### Table of bulk modulus and mean nearest-neighbour distance for crystals that contain sulfur

For 18 crystals that contain sulfur, the bulk modulus and mean nearest-neighbour distance were calculated with Stillinger-Weber using LAMMPS 22 Jul 2025, and the results are given below.

```
crystal       structure  bulk modulus (GPa)  mean nearest-neighbour distance (Å)
Zn7Se2S5          I-4m2                  82                                2.368
Zn5Te2SeS2         C222                  82                                2.468
Zn4TeSe2S          Ama2                  75                                2.442
Zn4Cd4TeSeS6       Fmm2                  69                                2.438
Zn5Te4S             R3m                  69                                2.548
Zn2Cd2TeSe2S        R3m                  67                                2.507
CdHg4S5             R3m                  67                                2.533
CdHg2S3            C222                  66                                2.531
Hg4SeS3            Pmm2                  64                                2.548
Zn3HgTe3S          P3m1                  63                                2.552
ZnCd3S4            Pmm2                  63                                2.439
ZnCd2HgSe2S2       P3m1                  63                                2.492
Cd7HgSe2S6           Cm                  60                                2.536
Zn3HgTe3S          Pmm2                  58                                2.525
Cd12TeSe2S9        P31m                  58                                2.541
Cd3HgSe2S2         Pmm2                  58                                2.566
Cd4TeSeS2         I-42m                  54                                2.592
ZnHg8Te6S3         P31m                  51                                2.626
```

- In general, a larger mean nearest-neighbour distance goes with a lower bulk modulus in this table, although the relation does not hold for every pair.
- One deviation is found for Zn5Te4S and ZnCd3S4. The mean nearest-neighbour distance is 2.548 Å for Zn5Te4S and 2.439 Å for ZnCd3S4, while the bulk modulus is 69 GPa and 63 GPa, so the bulk modulus of Zn5Te4S is higher despite its larger mean nearest-neighbour distance.
- A further exception is found for Hg4SeS3 and Zn3HgTe3S (Pmm2): the mean nearest-neighbour distance of Hg4SeS3 is larger (2.548 Å against 2.525 Å), yet its bulk modulus is higher (64 GPa against 58 GPa).
- At the upper end of the range of mean nearest-neighbour distance lies ZnHg8Te6S3 with 2.626 Å. At the lower end lies Zn7Se2S5 with 2.368 Å.